**Work function, surface energy and density of states near the Fermi level of films that contain carbon**

This update covers 8 films that contain carbon, with the work function, surface energy and density of states near the Fermi level of each calculated with PBE in the unnamed code.

| crystal | crystal structure | film | work function (eV) | surface energy (J/m²) | DOS within 0.2 eV of the Fermi level (states/eV per atom) |
|---|---|---|---|---|---|
| TiC(001) | rock salt | 17.2 Å | 4.5 | 1.62 | 0.14 |
| Si3GeSnC3(11-20) | P3m1 | 8.4 Å | 4.7 | 0.77 | 0.22 |
| Si2Ge5C3(11-20) | R3m | 5.2 Å | 4.6 | 0.63 | 0.30 |
| Hf2TiCN2(010) | Imm2 | 11.3 Å | 2.7 | 1.49 | 0.36 |
| Hf2InC(10-10) | P6_3/mmc | 14.4 Å | 3.7 | 2.35 | 0.49 |
| Hf5C2N3(100) | R-3m | 5.6 Å | 4.9 | 3.36 | 0.53 |
| ScNbInC(10-10) | P6_3mc | 14.1 Å | 3.4 | 2.05 | 0.59 |
| MoC(11-20) | WC type | 4.4 Å | 4.2 | 3.36 | 0.67 |

On the whole, the surface energy follows the density of states near the Fermi level upward, although some crystals may not fit the trend. Compare Si2Ge5C3(11-20) with TiC(001). The density of states near the Fermi level is higher for Si2Ge5C3(11-20) (0.30 states/eV per atom against 0.14 states/eV per atom), but the surface energy of Si2Ge5C3(11-20) is lower (0.63 J/m² against 1.62 J/m²).